**Crystals that contain silicon: bulk modulus and minimum direct gap**

The bulk modulus and minimum direct gap of 12 crystals that contain silicon are given in the table below. None of these values is measured: each was calculated with r2SCAN in the unnamed code.

| crystal | structure | bulk modulus (GPa) | minimum direct gap (eV) |
|---|---|---|---|
| Si2GeSnO8 | C2 | 16 | 4.2 |
| Li2CdSiSe4 | I-4 | 36 | 3.0 |
| ZrSiN2O | P2_1 | 76 | 3.7 |
| SiGe4 | R-3m | 77 | 0.7 |
| Si3Ge | P2/m | 91 | 0.8 |
| Si13Ge | R3 | 95 | 1.7 |
| TiPdSi | half-Heusler | 158 | 1.7 |
| Ti2Pt2SiGe | P-4m2 | 173 | 1.1 |
| TiSi2C3 | I-4m2 | 203 | 1.1 |
| Zr2TiSiO8 | Cmmm | 240 | 2.1 |
| Si5GeN8 | I-4 | 264 | 4.5 |
| ZrSi3O8 | P2/m | 280 | 1.8 |

I could not find a clear connection between the bulk modulus and the minimum direct gap in these results. Although the bulk modulus of ZrSiN2O (76 GPa) is very close to that of SiGe4 (77 GPa), the minimum direct gap is quite different: 3.7 eV against 0.7 eV.